## Computed values of Fermi velocity and density of states near the Fermi level for crystals of two elements

For 14 crystals of two elements, the table gives the Fermi velocity and density of states near the Fermi level as calculated with r2SCAN in GPAW. Relaxation of the crystal structures had been done with PBE before the present calculations. Mean atomic masses are given by the formula of each crystal and are not calculated results.

| crystal | mean Fermi velocity (×10⁵ m/s) | DOS within 0.2 eV of the Fermi level (states/eV per atom) | mean atomic mass (u) |
|---|---|---|---|
| RuSi2 (fluorite) | 5.98 | 0.71 | 52 |
| Hg2Pt (antifluorite) | 11.20 | 0.32 | 199 |
| AlNi (P4/mmm) | 7.42 | 0.41 | 43 |
| CuS (P4_2/mmc) | 6.24 | 0.39 | 48 |
| ZrRh (CsCl type) | 5.70 | 0.91 | 97 |
| MoSi (CsCl type) | 4.48 | 1.11 | 62 |
| Mg3Al (Cu3Au type) | 10.29 | 0.38 | 25 |
| Zr3Cd (Cu3Au type) | 2.83 | 0.86 | 97 |
| CoSi2 (fluorite) | 7.71 | 0.33 | 38 |
| AlAg (WC type) | 10.40 | 0.23 | 67 |
| Al2Pt (antifluorite) | 10.42 | 0.38 | 83 |
| AlAs (rock salt) | 7.36 | 0.37 | 51 |
| TiMo (CsCl type) | 4.20 | 1.75 | 72 |
| TaCu (R-3m) | 5.60 | 0.72 | 122 |

As a tendency, the density of states near the Fermi level is lower in those crystals whose Fermi velocity is higher. Compare Al2Pt and CoSi2: the first has the higher Fermi velocity, 10.42 ×10⁵ m/s against 7.71 ×10⁵ m/s, but its density of states near the Fermi level is higher, 0.38 states/eV per atom against 0.33 states/eV per atom. The 5 crystals that contain aluminium have a mean density of states near the Fermi level of 0.35 states/eV per atom, the others one of 0.79 states/eV per atom. Of the crystals in the table, TiMo has the highest density of states near the Fermi level, 1.75 states/eV per atom, and AlAg the lowest density of states near the Fermi level, 0.23 states/eV per atom.